### Calculated formation energy and mean nearest-neighbour distance of crystals that contain molybdenum

The formation energy and mean nearest-neighbour distance listed here for 16 crystals that contain molybdenum are calculated values (r2SCAN, VASP). Unlike the other columns, the mean atomic mass is fixed by the formula alone.

\begin{tabular}{lrrr}
\hline
crystal & mean atomic mass (u) & formation energy (eV/atom) & mean nearest-neighbour distance (Å) \\
\hline
Nb5MoC3N3 (P3m1) & 53 & -0.8142 & 2.186 \\
TiPt2Mo5 (P-4m2) & 115 & -0.2456 & 2.544 \\
BaMoO4 (I4\_1/a) & 50 & -2.8048 & 1.937 \\
Pd5Pt3Mo4 (C2) & 125 & -0.2214 & 2.722 \\
WMoS4 (Cmmm) & 68 & -0.5362 & 2.376 \\
Ti3MoN2 (Imm2) & 45 & -1.1941 & 2.026 \\
HfTaMo2 (P4/mmm) & 138 & -0.0730 & 2.805 \\
W5Mo3 (R32) & 151 & 0.1009 & 2.599 \\
ZrNb2MoN4 (P3m1) & 54 & -1.0757 & 2.217 \\
BaSr3Ca2Mo2O12 (P-4m2) & 43 & -2.9255 & 2.145 \\
MoO3 (ReO3 type) & 36 & -2.0132 & 1.894 \\
NbW4MoSi8Ge4 (Amm2) & 80 & -0.2023 & 2.624 \\
WMoSi2Ge2 (Cm) & 80 & -0.1598 & 2.606 \\
NbMo2 (cubic Laves) & 95 & 0.0951 & 2.780 \\
ZrHfW2Mo2 (Imm2) & 138 & -0.1557 & 2.833 \\
NbMo (P2/m) & 94 & -0.0717 & 2.714 \\
\hline
\end{tabular}

No crystal in the table exceeds ZrHfW2Mo2 in mean nearest-neighbour distance (2.833 Å), and none falls below MoO3 (1.894 Å). On the whole, the mean atomic mass is higher for crystals whose mean nearest-neighbour distance is larger.

The tendency fails for NbMo2 compared with W5Mo3. Its mean nearest-neighbour distance is larger (2.780 Å against 2.599 Å), but its mean atomic mass is lower (95 u against 151 u). For W5Mo3, the mean nearest-neighbour distance is 2.599 Å and the mean atomic mass is 151 u. For WMoSi2Ge2, they are 2.606 Å and 80 u. The mean nearest-neighbour distances nearly agree, while the mean atomic masses do not.